### Change in volume per atom and maximum gap near the Fermi level of point defects in crystals that contain oxygen

Here are the change in volume per atom and maximum gap near the Fermi level I got for 8 point defects in crystals that contain oxygen. All values were calculated in the unnamed code with PBEsol.

| crystal | crystal structure | defect | change in volume (%) | max. gap near the Fermi level (eV) |
|---|---|---|---|---|
| SnO2 | Pbcn | Si-doped, cell of 24 atoms | 7.19 | 0.590 |
| MgTiGeO5 | Amm2 | Au-doped, cell of 48 atoms | 1.90 | 1.438 |
| Ta2O5 | Cmmm | 20% N, +0.8% biaxial strain in the (001) plane | 0.75 | 1.489 |
| La2TiBiO6 | R3 | Sn-doped, cell of 40 atoms | 1.26 | 1.552 |
| Bi2O3 | P31c | Sb-doped, cell of 40 atoms | -0.44 | 1.571 |
| Li3AsO4 | Pmn2_1 | F-doped, cell of 32 atoms | 1.69 | 1.997 |
| SiGeO4 | P2_1 | N-doped, cell of 24 atoms | 0.61 | 2.634 |
| LiTaO3 | R3c | V-doped, cell of 70 atoms | -0.69 | 2.813 |

There was a general tendency for a larger change in volume per atom to go with a smaller maximum gap near the Fermi level. This did not hold for F-doped Li3AsO4 compared with Ta2O5 with 20% N. With a larger change in volume per atom of 1.69 % against 0.75 %, F-doped Li3AsO4 still had a larger maximum gap near the Fermi level, 1.997 eV against 1.489 eV. In terms of change in volume per atom, Si-doped SnO2 was at the top with 7.19 % and V-doped LiTaO3 at the bottom with -0.69 %.